Computed volume per atom and band gap across crystals of four elements

Below are 14 crystals of four elements with their volume per atom and band gap, as calculated in Quantum ESPRESSO with PBE.

| crystal | volume per atom (Å³) | band gap (eV) |
|---|---|---|
| LaNbPb2O6 (C2/m) | 15.9 | 2.0 |
| CsYTi2O6 (P4/mmm) | 12.4 | 1.5 |
| Cs2CaSnBr6 (P4/mmm) | 39.9 | 1.3 |
| CdPbSeS (P6_3mc) | 29.7 | 1.1 |
| Ga4TeSeS2 (Pm) | 27.0 | 1.0 |
| ScInAg2O4 (P-3m1) | 14.7 | 0.8 |
| Ba3ZnP2O (P4/mmm) | 31.5 | 0.6 |
| ScZrCu2Si4 (P4mm) | 15.6 | 0.0 |
| Ga3AsPN (P3m1) | 18.6 | 0.0 |
| Ti8SeC2S (C222) | 16.1 | 0.0 |
| Sr2Zr2P3Cl3 (Amm2) | 25.1 | 0.0 |
| HfTa2V2C5 (Imm2) | 10.7 | 0.0 |
| Al8Cu2PtRu (C2) | 15.5 | 0.0 |
| GeBiSbS4 (I-4m2) | 24.4 | 0.0 |

Cs2CaSnBr6 comes out with the largest volume per atom, at 39.9 Å³, while HfTa2V2C5 has the smallest volume per atom, at 10.7 Å³. The volume per atom and the band gap show no obvious trend against each other in this set. With a volume per atom of 15.9 Å³ for LaNbPb2O6 and 16.1 Å³ for Ti8SeC2S, the two are almost equal there, yet the band gap is 2.0 eV against 0.0 eV. PBE usually gives volumes slightly larger than measured ones, so the densities come out slightly too low.